**Table of crystals of space group C2/m with their computed maximum atomic spin moments**

For 8 crystals of space group C2/m we calculated the maximum atomic spin moments with LDA in SIESTA 5.4.2, and the table collects the results. One thing to keep in mind is that the structures were relaxed with PBE+D3(BJ) before these calculations were done. The mean atomic mass is just the formula's atomic masses averaged, so it is not an output of the calculations.

```
crystal,max. spin moment of an atom (μB),mean atomic mass (u)
Zr2HfVSe8,1.20,87.0
Hf2VSe6,1.20,98.0
Co5SbO12,0.51,33.8
VSn4S10,0.95,56.4
Ni3CuI8,1.01,104.6
Hf2VS6,0.91,66.7
VPtTe4,1.48,126.1
CrBr2,3.90,70.6
```

If you sort by maximum atomic spin moment, the mean atomic mass tends to climb along with it. It is a tendency, not a strict rule. CrBr2 and Ni3CuI8 go against the trend. CrBr2 has the larger maximum atomic spin moment of the two (3.90 μB versus 1.01 μB), but its mean atomic mass of 70.6 u is lower than the 104.6 u we get for Ni3CuI8. The maximum atomic spin moment is largest for CrBr2 (3.90 μB) and smallest for Co5SbO12 (0.51 μB).